### Calculated mean nearest-neighbour distance and surface energy for films with (001) faces

For 13 films with (001) faces we have calculated the mean nearest-neighbour distance and surface energy with PBE, using GPAW, and the results are collected in the following table.

```
crystal        crystal structure    film  mean nearest-neighbour distance (Å)  surface energy (J/m²)
IrO2(001)                 rutile   6.4 Å                                1.915                   2.21
VB(001)                     Cmcm   7.4 Å                                1.972                   3.85
TaB(001)               rock salt  13.8 Å                                2.261                   2.15
HfC(001)               rock salt   7.0 Å                                2.279                   1.76
GaCo2As(001)                P2_1   9.4 Å                                2.351                   1.10
Ru2SiGe(001)                P2_1   4.8 Å                                2.451                   1.96
RhGe(001)                   Pnma  13.0 Å                                2.473                   1.45
Ni3Sn4(001)                 C2/m   5.1 Å                                2.558                   0.80
Ge5Pb(001)                  C2/m   9.8 Å                                2.567                   0.79
W3Mo4(001)                  C2/m   5.2 Å                                2.568                   3.19
Ta2NbGe6(001)               C222  13.6 Å                                2.624                   1.75
MgCuAs(001)               P4/nmm  12.6 Å                                2.635                   0.56
ScSb(001)              rock salt  17.6 Å                                2.909                   0.53
```

In most cases, a crystal with a higher surface energy has a smaller mean nearest-neighbour distance, though this should be read as a tendency rather than a strict rule. The tendency does not hold for W3Mo4(001) and GaCo2As(001). With a higher surface energy (3.19 J/m² against 1.10 J/m²), W3Mo4(001) still has a larger mean nearest-neighbour distance (2.568 Å against 2.351 Å). A further exception appears when we compare Ta2NbGe6(001) with Ni3Sn4(001). Although Ta2NbGe6(001) has a higher surface energy than Ni3Sn4(001), 1.75 J/m² as opposed to 0.80 J/m², its mean nearest-neighbour distance is larger, at 2.624 Å compared with 2.558 Å. In the table, VB(001) has the highest surface energy and ScSb(001) the lowest, with values of 3.85 J/m² and 0.53 J/m² respectively.